# Crystals that contain boron: formation energy and density of states near the Fermi level

The data set covers 11 crystals that contain boron. For each of them it gives the formation energy and density of states near the Fermi level, calculated with PBEsol using GPAW 26.7.0.

```
crystal           formation energy (eV/atom)  DOS within 0.2 eV of the Fermi level (states/eV per atom)
Nb4BCS2 (P-3m1)                       -0.973                                                        0.4
V4AlGaB4 (Cmmm)                       -0.584                                                        0.9
FeNiW4B4 (C2/m)                       -0.501                                                        0.4
AlGaFe4B4 (Cmmm)                      -0.365                                                        0.5
CoNi3B2 (Fmm2)                        -0.319                                                        0.7
MnCoB4 (Pmm2)                         -0.303                                                        0.3
LiAgB2C2 (P-3m1)                       0.021                                                        0.0
InBP2 (P3m1)                           0.138                                                        0.1
AlBSbAs (P3m1)                         0.355                                                        0.3
InBSb2 (P3m1)                          0.438                                                        0.3
Ga2BC2 (I4/mmm)                        0.694                                                        0.1
```

As a tendency, density of states near the Fermi level drops as formation energy grows. Entries with a higher formation energy generally show a lower density of states near the Fermi level. Not every pair follows this. InBSb2 has a higher formation energy than LiAgB2C2, 0.438 eV/atom against 0.021 eV/atom, yet its density of states near the Fermi level is higher: 0.3 states/eV per atom against 0.0 states/eV per atom. The highest formation energy in the table belongs to Ga2BC2, at 0.694 eV/atom, and the lowest to Nb4BCS2, at -0.973 eV/atom.